With r2SCAN in VASP, the distance to the site's neighbours, change in volume per atom and maximum atomic spin moment were calculated for 11 point defects in crystals that contain oxygen. The results are listed in the table.

| crystal | crystal structure | defect | mean distance to neighbours (Å) | change in volume (%) | max. spin moment of an atom (μB) |
|---|---|---|---|---|---|
| Ba2H3NO6 | P-62m | K-doped, cell of 24 atoms | 2.93 | -0.8 | 0.133 |
| BiSbO4 | Cmmm | Cl-doped, cell of 24 atoms | 2.51 | 2.7 | 0.252 |
| Zr3HfO8 | I-42m | 8.33% Y | 2.25 | 1.0 | 0.056 |
| In2O3 | R-3c | 8.33% N | 2.24 | 1.0 | 0.569 |
| Al3GaO6 | R3 | 8.33% Sn | 2.16 | 3.5 | 0.347 |
| LiNbO3 | R3c | Zn-doped, cell of 40 atoms | 2.07 | 0.5 | 0.708 |
| SrSiO3 | cubic perovskite | Sb-doped, cell of 40 atoms | 2.03 | 5.9 | 0.322 |
| VAgSeO | Pmm2 | 25% N | 1.84 | -0.8 | 1.928 |
| Ba2TaFeO6 | P4/mmm | 16.7% N | 1.83 | -2.0 | 3.372 |
| VCrO4 | Cmcm | 25% Mo | 1.79 | 2.1 | 2.970 |
| FeBO3 | R-3c | 25% Si | 1.57 | 4.4 | 4.121 |

In this table, no clear relation is seen between distance to the site's neighbours and change in volume per atom.